This table gives calculated values of the defect formation energy, outward shift of the neighbours and maximum shift of a host atom for 16 titanium vacancies. The calculations used PET-OMat-S as implemented in UPET.

\begin{tabular}{lrrrrr}
\hline
crystal & crystal structure & defect & defect formation energy (eV) & mean outward shift of neighbours (Å) & max. shift of a host atom (Å) \\
\hline
Ti3SeS5 & – & Ti vacancy (next to 5 S and 1 Se), sheet, cell of 26 atoms & 5.7 & 0.302 & 1.41 \\
HfTiO4 & I-4m2 & Ti vacancy, cell of 29 atoms & 15.5 & 0.180 & 0.81 \\
HfTi3O8 & Cmmm & Ti vacancy (site 1 of 2), cell of 23 atoms & 14.7 & 0.202 & 0.34 \\
Ti2PdIrSi4 & Pm & Ti vacancy (site 2 of 2), cell of 31 atoms & 1.3 & -0.102 & 0.20 \\
TiNiSi2 & Pmmn & Ti vacancy, cell of 31 atoms & 1.5 & -0.070 & 0.20 \\
SrTiO3 & I4/mcm & Ti vacancy, cell of 39 atoms & 14.4 & 0.102 & 0.18 \\
TiNbSi4 & Amm2 & Ti vacancy, cell of 29 atoms & 2.7 & -0.094 & 0.18 \\
HfTiN & Cmmm & Ti vacancy, cell of 23 atoms & 3.5 & 0.065 & 0.17 \\
Ti3Ga & P6\_3/mmc & Ti vacancy, cell of 23 atoms & 1.7 & -0.035 & 0.16 \\
ZrTiSiGe & Pm & Ti vacancy (site 4 of 4), cell of 31 atoms & 2.4 & -0.061 & 0.14 \\
Ti2Ag2SiGe & Pmn2\_1 & Ti vacancy (7-fold site), cell of 23 atoms & 1.7 & -0.030 & 0.13 \\
Ti5Si3 & P6\_3/mcm & Ti vacancy (8-fold site), cell of 31 atoms & 1.5 & -0.064 & 0.12 \\
HfTiCN & R3m & Ti vacancy, cell of 27 atoms & 5.2 & 0.104 & 0.12 \\
TiH & rock salt & Ti vacancy, cell of 53 atoms & 0.5 & 0.112 & 0.11 \\
TiAl2Mo3C2 & P3m1 & Ti vacancy, cell of 31 atoms & 4.0 & 0.005 & 0.09 \\
Ti2AlC & P6\_3/mmc & Ti vacancy, cell of 31 atoms & 5.1 & 0.081 & 0.08 \\
\hline
\end{tabular}

- The highest defect formation energy in the table belongs to the Ti vacancy in HfTiO4 (15.5 eV), the lowest to the Ti vacancy in TiH (0.5 eV).
- The defect formation energy generally follows the outward shift of the neighbours. A larger outward shift of the neighbours usually comes with a higher defect formation energy, though not in every case.
- One counterexample is the Ti vacancy in TiH, whose outward shift of the neighbours of 0.112 Å is larger than that of the Ti vacancy in TiNbSi4 (−0.094 Å), although its defect formation energy, 0.5 eV, is lower than the 2.7 eV of the Ti vacancy in TiNbSi4.
- With 0.102 Å and 0.104 Å, the Ti vacancy in SrTiO3 and the Ti vacancy in HfTiCN are nearly matched in outward shift of the neighbours. In defect formation energy, however, they differ clearly: 14.4 eV for the Ti vacancy in SrTiO3 and 5.2 eV for the Ti vacancy in HfTiCN.
- Of the crystals listed, 3 contain oxygen. Their mean defect formation energy is 14.9 eV, while that of the others is 2.8 eV.

All defects considered are neutral. Their energies refer to atoms exchanged with the pure elements.